Calculated minimum direct gap and surface energy of films with (110) faces

The minimum direct gap and surface energy of 13 films with (110) faces are listed below. They were computed with VASP, using PBEsol.

| crystal | crystal structure | film | minimum direct gap (eV) | surface energy (J/m²) |
|---|---|---|---|---|
| ZnBe3O4(110) | Amm2 | 6.4 Å | 2.5 | 1.324 |
| NbGaO4(110) | C2/m | 10.8 Å | 3.4 | 0.770 |
| HgSe(110) | zinc blende | 10.9 Å | 0.3 | 0.207 |
| Mg4ZnO5(110) | I4/m | 4.7 Å | 2.2 | 1.840 |
| LaTaN2O(110) | Fmmm | 8.4 Å | 1.1 | 1.342 |
| Cs2NiF6(110) | Fm-3m | 9.4 Å | 1.4 | 0.165 |
| RbI(110) | CsCl type | 15.4 Å | 3.2 | 0.138 |
| PbO2(110) | rutile | 7.1 Å | 0.4 | 0.648 |
| HfC(110) | zinc blende | 10.6 Å | 0.3 | 2.138 |
| CsCl(110) | rock salt | 12.2 Å | 4.3 | 0.203 |
| ZrSnS4(110) | Imma | 10.3 Å | 1.1 | 0.384 |
| K2PtCl6(110) | Fm-3m | 10.3 Å | 1.8 | 0.109 |
| HfNF(110) | half-Heusler | 9.1 Å | 3.4 | 1.230 |

- For these crystals, the surface energy and the minimum direct gap appear unrelated.
- Compare HgSe(110) with CsCl(110). Their values of surface energy are close, at 0.207 J/m² and 0.203 J/m². Their values of minimum direct gap are not: 0.3 eV and 4.3 eV.
- Of all crystals in the table, HfC(110) has the highest surface energy, at 2.138 J/m². The lowest surface energy belongs to K2PtCl6(110), at 0.109 J/m².
- Among the crystals, 5 contain oxygen. Their mean surface energy is 1.185 J/m², against 0.572 J/m² for the rest.